The table lists the maximum atomic spin moment and distance to the site's neighbours of 12 point defects in crystals that contain oxygen, calculated with PBEsol in the unnamed code.

| crystal | crystal structure | defect | max. spin moment of an atom (μB) | mean distance to neighbours (Å) |
|---|---|---|---|---|
| CaTiGeO5 | C2/c | P-doped, cell of 32 atoms | 0.314 | 2.1720 |
| WO3 | P6/mmm | 16.7% Mn | 0.965 | 1.8310 |
| Sc2O3 | C2/m | N-doped, cell of 30 atoms | 0.555 | 2.1561 |
| Mg2SiO4 | P-3m1 | Ga-doped, cell of 42 atoms | 0.147 | 1.8550 |
| CsAuO | I4/mmm | 25% F | 0.137 | 2.6852 |
| ZrO2 | P2_1/c | Cd-doped, cell of 24 atoms | 0.383 | 2.2813 |
| Ba2NbFeO6 | P4/mmm | Sc-doped, cell of 30 atoms | 3.256 | 2.6963 |
| Y2Si2O7 | C2/m | B-doped, cell of 33 atoms | 0.381 | 1.4890 |
| GeO2 | P3_121 | Li-doped, cell of 27 atoms | 0.698 | 1.8889 |
| ZrSiO4 | I4_1/a | In-doped, cell of 60 atoms | 0.073 | 2.0113 |
| Ga2O3 | C2/m | 8.33% Ni | 0.731 | 1.9679 |
| Ba2LaTaO6 | R-3 | Sn-doped, cell of 40 atoms | 0.100 | 2.0663 |

The distance to the site's neighbours varies without a clear pattern when the crystals are ordered by maximum atomic spin moment. The maximum atomic spin moment hardly separates Cd-doped ZrO2 (0.383 μB) from B-doped Y2Si2O7 (0.381 μB). The distance to the site's neighbours does, at 2.2813 Å against 1.4890 Å. The maximum atomic spin moment is largest for Sc-doped Ba2NbFeO6 and smallest for In-doped ZrSiO4, with values of 3.256 μB and 0.073 μB.